Listed below are 6 sheets that contain cadmium with their layer spacing, ionisation energy and band gap, each worked out in CP2K with LDA.

| crystal | form | layer spacing (Å) | ionisation energy (eV) | band gap (eV) |
|---|---|---|---|---|
| CdBiClO2 | 2 layers | 5.828 | 7.1 | 3.0 |
| CdBr2 | 3 layers | 6.113 | 7.4 | 2.8 |
| CdCl2 | 2 layers | 5.609 | 8.1 | 3.6 |
| ZnCdBr2Cl2 | 2 layers | 5.908 | 7.3 | 3.2 |
| MgCdCl4 | 2 layers | 5.622 | 8.2 | 4.0 |
| CdI2 | 2 layers | 6.725 | 6.4 | 2.3 |

Of all the crystals in the table, MgCdCl4 has the largest band gap at 4.0 eV, while CdI2 has the smallest band gap at 2.3 eV. The layer spacing and the band gap mostly pull in opposite directions here: a larger layer spacing usually comes with a smaller band gap. Not every crystal fits, though. ZnCdBr2Cl2 has a larger layer spacing than CdBiClO2 (5.908 Å against 5.828 Å), yet a larger band gap (3.2 eV against 3.0 eV).